### Degree of spin polarisation near the Fermi level, maximum atomic spin moment and density of states near the Fermi level for crystals that contain oxygen

The table below lists the degree of spin polarisation near the Fermi level, maximum atomic spin moment and density of states near the Fermi level of 10 crystals that contain oxygen, calculated at the PBE+U level with GPAW 26.7.0. Before these calculations, all structures had been relaxed using PBEsol.

```
crystal,degree of spin polarisation (%),max. spin moment of an atom (μB),DOS within 0.2 eV of the Fermi level (states/eV per atom)
FeNi2O3 (P-3m1),99.23,3.67,0.20
FeO (P4_2/mmc),48.30,3.61,0.09
SrCoO3 (cubic perovskite),57.83,2.60,0.50
BaCaCr2O6 (P4/mmm),90.23,2.36,0.66
CaCoO3 (cubic perovskite),71.19,2.19,0.59
NiAg2GeO4 (Pmm2),39.83,1.53,0.24
VO2 (P4_2/mnm),100.00,1.17,0.60
VO2 (rutile),100.00,1.17,0.60
Sr2VBiO6 (P4/mmm),2.65,0.99,0.05
AlRuBi2O6 (R-3),78.96,0.62,0.45
```

Crystals whose degree of spin polarisation near the Fermi level is higher mostly show a higher density of states near the Fermi level as well. Compare FeNi2O3 with SrCoO3: degree of spin polarisation near the Fermi level 99.23 % against 57.83 %, density of states near the Fermi level 0.20 states/eV per atom against 0.50 states/eV per atom. Here the higher degree of spin polarisation near the Fermi level comes with a lower density of states near the Fermi level, contrary to the tendency. FeNi2O3 and VO2 (P4_2/mnm) have nearly the same degree of spin polarisation near the Fermi level (99.23 % and 100.00 %) but clearly different densities of states near the Fermi level (0.20 states/eV per atom and 0.60 states/eV per atom). The highest density of states near the Fermi level belongs to BaCaCr2O6 (0.66 states/eV per atom) and the lowest to Sr2VBiO6 (0.05 states/eV per atom).